For 11 crystals of space group I-42d I calculated the band gap, mean nearest-neighbour distance and effective hole mass with r2SCAN, using VASP. The results are in the table. Unlike the other columns, the mean atomic mass came from the formula alone.

| crystal | band gap (eV) | mean nearest-neighbour distance (Å) | mean atomic mass (u) | hole mass (mₑ) |
|---|---|---|---|---|
| B2TeC | 0.450 | 1.855 | 40.3 | 0.4 |
| InAgS2 | 0.809 | 2.500 | 71.7 | 0.4 |
| GaAuS2 | 0.343 | 2.348 | 82.7 | 0.2 |
| NaInO2 | 1.923 | 2.131 | 42.5 | 1.0 |
| TiZnN2 | 1.985 | 1.955 | 35.3 | 1.0 |
| GaAgSe2 | 0.807 | 2.480 | 83.9 | 0.2 |
| Al2GeSe | 1.538 | 2.457 | 51.4 | 0.5 |
| MgHgS2 | 1.698 | 2.475 | 72.3 | 0.6 |
| Ga2GeS | 1.148 | 2.420 | 61.0 | 0.3 |
| Mg2TiO4 | 4.906 | 1.867 | 22.9 | 2.5 |
| NaInSe2 | 1.964 | 2.666 | 73.9 | 0.6 |

I split the table into the 3 crystals that contain gallium and the remainder. The mean effective hole mass was 0.2 mₑ for the first group and 0.9 mₑ for the second. Crystals with a larger effective hole mass mostly had a larger band gap as well. This did not hold for B2TeC compared with Ga2GeS. With a larger effective hole mass of 0.4 mₑ against 0.3 mₑ, B2TeC still had a smaller band gap, 0.450 eV against 1.148 eV.